### Calculated band gaps of crystals of three elements

For 6 crystals of three elements I calculated the band gaps with LDA, using Quantum ESPRESSO, and the following table sets out the results. The crystal structures had been relaxed beforehand with a different method, r2SCAN. The mean atomic mass in the table is not a result of the calculations. It follows directly from the formula.

```
crystal  structure  mean atomic mass (u)  band gap (eV)
CdPbTe2       P3m1                   144           0.70
ZrHfO4       P-4m2                    56           4.21
CuAgS         Cmcm                    68           0.19
InBN2        P-4m2                    38           0.80
Ti4CN3        Cmmm                    31           0.00
Zr4WC5        R-3m                    61           0.00
```

Knowing the band gap of a crystal in this table tells us little about its mean atomic mass.